Calculations with SevenNet-0 in SevenNet give the substitution energy and distance to the site's neighbours of the 8 point defects in crystals that contain oxygen listed here.

| crystal | crystal structure | defect | substitution energy (eV) | mean distance to neighbours (Å) |
|---|---|---|---|---|
| LiNbO3 | R-3 | N-doped, cell of 40 atoms | 4.8 | 2.1934 |
| Ga2O3 | C2/m | P-doped, cell of 30 atoms | 5.8 | 2.2208 |
| YAgO2 | P6_3/mmc | Cd-doped, +1.2% biaxial strain in the (0001) plane, cell of 32 atoms | -0.6 | 2.0571 |
| YIO | – | Cl-doped, sheet, cell of 24 atoms | 4.2 | 2.5580 |
| SiO2 | P4_2/mnm | F-doped, cell of 24 atoms | 1.5 | 1.9686 |
| CaCu2O3 | Pmmn | Cl-doped, cell of 48 atoms | 1.6 | 2.1285 |
| ZnO | rock salt | N-doped, cell of 32 atoms | 3.9 | 2.1169 |
| CdO | rock salt | Ga-doped, cell of 32 atoms | -1.1 | 2.0914 |

As a rule, the crystals with the larger distance to the site's neighbours are also those whose substitution energy is higher. One counterexample is Ga-doped CdO, whose distance to the site's neighbours of 2.0914 Å is larger than that of F-doped SiO2 (1.9686 Å), although its substitution energy, -1.1 eV, is lower than the 1.5 eV of F-doped SiO2. The distance to the site's neighbours ranges from 1.9686 Å for F-doped SiO2 to 2.5580 Å for Cl-doped YIO.